The table below gives the electron affinity, mean nearest-neighbour distance and minimum direct gap of 15 films with (100) faces, calculated with PBE in VASP.

```
crystal        crystal structure    film  electron affinity (eV)  mean nearest-neighbour distance (Å)  minimum direct gap (eV)
InAuAsCl(100)             Pmn2_1   6.1 Å                   5.744                                 2.46                    0.916
La2SnS5(100)                Pbam   4.0 Å                   4.958                                 2.73                    1.307
ZrHfS4(100)                I-4m2   5.1 Å                   4.954                                 2.43                    1.591
TiO2(100)                   Pbcn   4.6 Å                   4.845                                 1.80                    3.083
LiAgF2(100)               Pmn2_1   9.4 Å                   4.797                                 1.96                    1.673
Te5Se(100)                    P2  11.6 Å                   4.652                                 2.71                    0.530
InCuSe2(100)              Pmn2_1   8.3 Å                   4.510                                 2.46                    0.417
GaAlP2(100)                P-4m2   9.7 Å                   4.496                                 2.36                    1.374
AlB2N3(100)                 Imm2   4.1 Å                   4.264                                 1.55                    1.278
CsLiTeO4(100)                I-4   9.1 Å                   4.122                                 2.02                    2.636
GaIn2Sb3(100)              I-4m2   9.2 Å                   4.034                                 2.78                    0.484
MgTiO3(100)                 C2/m   6.3 Å                   3.597                                 1.88                    4.195
MgSiO3(100)                 C2/m   5.2 Å                   3.562                                 1.78                    2.833
CaHfTeO2(100)               I4mm   3.8 Å                   2.688                                 2.22                    1.643
ZrO2(100)               P4_2/nmc   9.0 Å                   2.198                                 2.07                    3.047
```

The largest mean nearest-neighbour distance in the table belongs to GaIn2Sb3(100), at 2.78 Å, and the smallest to AlB2N3(100), at 1.55 Å. Here minimum direct gap and mean nearest-neighbour distance tend to go in opposite directions: where the minimum direct gap is larger, the mean nearest-neighbour distance is mostly smaller. ZrO2(100) and AlB2N3(100) run against this: ZrO2(100) has the larger minimum direct gap (3.047 eV against 1.278 eV), yet its mean nearest-neighbour distance is larger (2.07 Å against 1.55 Å).